Calculated distance to the site's neighbours and density of states near the Fermi level for a set of point defects in crystals that contain platinum

Below are 11 point defects in crystals that contain platinum with their distance to the site's neighbours and density of states near the Fermi level. The values were calculated with PBE, using VASP.

| crystal | crystal structure | defect | mean distance to neighbours (Å) | DOS within 0.4 eV of the Fermi level (states/eV per atom) |
|---|---|---|---|---|
| Hg4Pt | Im-3m | 12.5% Mg | 2.645 | 0.21 |
| ZnPt | P4/mmm | 25% Pd | 2.755 | 0.21 |
| Ni3PtSi2Ge2 | P4mm | 25% Al, −1% biaxial strain in the (001) plane | 2.624 | 0.27 |
| CoNiPt2Si4 | Pm | 25% Ag, +0.5% biaxial strain in the (001) plane | 2.679 | 0.31 |
| Pt2SiGe | P2_1/m | 25% As | 2.755 | 0.33 |
| Ni3PtSi8 | P4/mmm | Cu-doped, cell of 24 atoms | 2.428 | 0.33 |
| Pt4Si3Ge | Pm | 8.33% Bi, −3% biaxial strain in the (001) plane | 2.870 | 0.33 |
| PtSn4 | Ccce | 25% Pd | 2.835 | 0.39 |
| GaPt6Sn | P4/mmm | As-doped, cell of 32 atoms | 2.836 | 0.44 |
| AgPt | WC type | 5.56% Ni | 2.820 | 0.49 |
| SrPt2 | cubic Laves | Zr-doped, cell of 24 atoms | 3.221 | 0.61 |

As a tendency, a higher density of states near the Fermi level goes with a larger distance to the site's neighbours. Cu-doped Ni3PtSi8 and ZnPt with 25% Pd go against this. The density of states near the Fermi level of Cu-doped Ni3PtSi8 is higher (0.33 states/eV per atom against 0.21 states/eV per atom), but its distance to the site's neighbours is smaller (2.428 Å against 2.755 Å).